## Substitution energy and maximum gap near the Fermi level: values for chlorine-doped crystals

Listed here are 15 chlorine-doped crystals with their substitution energy and maximum gap near the Fermi level. The values were calculated with PBE+D3(BJ), using Quantum ESPRESSO.

| crystal | crystal structure | defect | substitution energy (eV) | max. gap near the Fermi level (eV) |
|---|---|---|---|---|
| Sb2S3 | R-3m | Cl-doped, −0.5% biaxial strain in the (0001) plane, cell of 35 atoms | 0.2 | 0.301 |
| SnSeS | P3m1 | Cl-doped, cell of 24 atoms | -0.4 | 0.226 |
| BiSbTe2S | R3m | Cl-doped, cell of 35 atoms | 0.0 | 0.228 |
| SnS2 | P6_3mc | Cl-doped, cell of 24 atoms | -0.2 | 1.002 |
| SbSBr | Pnma | Cl-doped, cell of 24 atoms | -0.1 | 1.693 |
| GaSe | R3m | Cl-doped, −1% biaxial strain in the (0001) plane, cell of 28 atoms | 0.9 | 0.988 |
| Sb2Te2S | R3m | Cl-doped, cell of 35 atoms | -0.2 | 0.321 |
| Sn3SeS5 | P3m1 | Cl-doped, cell of 36 atoms | -0.3 | 0.535 |
| Ga2In2SeS3 | P3m1 | Cl-doped, cell of 32 atoms | 0.5 | 0.623 |
| Sn2Se3S | P2/m | Cl-doped, cell of 24 atoms | -0.6 | 0.367 |
| HgS | P3_221 | Cl-doped, cell of 24 atoms | 0.3 | 0.745 |
| HgO | P3_221 | Cl-doped, −0.75% biaxial strain in the (0001) plane, cell of 24 atoms | 0.8 | 0.552 |
| Sb2Se3 | Pnma | Cl-doped, cell of 40 atoms | -0.3 | 0.782 |
| GaIn3Te2Se2 | P3m1 | Cl-doped, cell of 32 atoms | 0.1 | 0.203 |
| SnPb2I4Br2 | P3m1 | Cl-doped, cell of 36 atoms | -0.2 | 2.066 |

Sorting the crystals by substitution energy leaves the maximum gap near the Fermi level without any clear pattern. Of the crystals listed, Cl-doped SnPb2I4Br2 has the largest maximum gap near the Fermi level, at 2.066 eV, and Cl-doped GaIn3Te2Se2 the smallest, at 0.203 eV. A mean maximum gap near the Fermi level of 0.251 eV is found for the 3 crystals that contain tellurium, and one of 0.823 eV for the remainder. Only neutral defects are treated, and the energies refer to atoms exchanged with the pure elements.